## Crystals that contain selenium: calculated band gap and effective hole mass

Calculated values of band gap and effective hole mass are reported here for 9 crystals that contain selenium. They were obtained with SIESTA 5.4.2 at the LDA level. Whether each of these crystals can actually be prepared is not addressed by the calculations, and several exist only as theoretical structures.

```
crystal     structure  band gap (eV)  hole mass (mₑ)
ZnSe              R3m          1.377            0.24
Ga2SeS           C2/m          1.040            0.25
CaPbSe2          R-3m          1.383            0.24
NaAl2AgSe4        I-4          1.795            1.31
SiSe2O6        P2_1/c          4.106            2.95
SrSe        rock salt          2.161            0.38
GaInSeS            Cm          0.874            0.29
Cd4TeSeS2       I-42m          0.686            0.19
Zn2AlAgSe4      I-42m          1.125            0.27
```

Across the table, the effective hole mass is largest for SiSe2O6 (2.95 mₑ) and smallest for Cd4TeSeS2 (0.19 mₑ). On the whole, the band gap tends to be larger where the effective hole mass is larger. The trend does not hold for GaInSeS and CaPbSe2. The effective hole mass is larger for GaInSeS (0.29 mₑ) than for CaPbSe2 (0.24 mₑ), but the band gap of GaInSeS, 0.874 eV, is smaller than the 1.383 eV of CaPbSe2.